# Maximum atomic spin moment, volume per atom and band gap for a set of crystals of three elements

AM05+U calculations in VASP give the maximum atomic spin moment, volume per atom and band gap of the 6 crystals of three elements listed here.

| crystal | structure | max. spin moment of an atom (μB) | volume per atom (Å³) | band gap (eV) |
|---|---|---|---|---|
| Co3InN | Pm-3m | 0.79 | 10.8 | 0.0 |
| Sr3NiO4 | Pm-3m | 1.74 | 15.4 | 0.8 |
| NiHgF3 | cubic perovskite | 1.86 | 12.8 | 0.0 |
| MgMnS2 | P-4m2 | 4.55 | 22.6 | 3.2 |
| MgMnSe2 | P-4m2 | 4.57 | 26.3 | 2.5 |
| GdYN2 | P-6m2 | 6.88 | 17.3 | 0.3 |

Crystals with a larger volume per atom mostly have a larger band gap as well. One exception is MgMnSe2. Its volume per atom is larger than that of MgMnS2, 26.3 Å³ against 22.6 Å³, but its band gap is smaller, 2.5 eV against 3.2 eV.